For 12 crystals of space group P1, the table gives mean nearest-neighbour distance, band gap and density as calculated with PBEsol in the unnamed code. The mean atomic mass needs no calculation of the crystal, since the formula fixes it.

```
crystal         mean nearest-neighbour distance (Å)  mean atomic mass (u)  band gap (eV)  density (g/cm³)
Ge2SeS3                                        2.25                    53            1.9            3.346
Si6Ge3Sn2C                                     2.22                    53            0.0            4.289
Zn4AsPH2O10                                    1.56                    29            2.8            4.377
AlGaCu2SeS3                                    2.28                    50            1.0            4.380
Zn5TeSeS3                                      2.36                    63            1.6            4.895
Al2In4SbAs4P                                   2.50                    80            0.3            5.000
Cd2Cu4Si2Te7Se                                 2.51                    94            0.0            5.831
GaFe2AgTe4                                     2.58                   100            0.0            6.034
GaAg2BTeSe3                                    2.27                    83            0.8            6.127
FeGe2Te2Se                                     2.62                    89            0.0            6.611
Ni4BiAs3P4                                     2.29                    66            0.0            7.251
La2AuPt3SiSn3                                  2.68                   144            0.0           11.011
```

Crystals with a higher mean atomic mass mostly have a larger mean nearest-neighbour distance as well, though not without exceptions. Compare GaAg2BTeSe3 with Zn5TeSeS3: GaAg2BTeSe3 has the higher mean atomic mass, 83 u against 63 u, and still its mean nearest-neighbour distance (2.27 Å) is smaller than that of Zn5TeSeS3 (2.36 Å). With 2.68 Å, La2AuPt3SiSn3 has the largest mean nearest-neighbour distance in the table, while Zn4AsPH2O10 has the smallest, 1.56 Å. With PBEsol, calculated band gaps usually come out smaller than measured values. These calculations say nothing about whether each crystal can be made, and a few exist only on paper.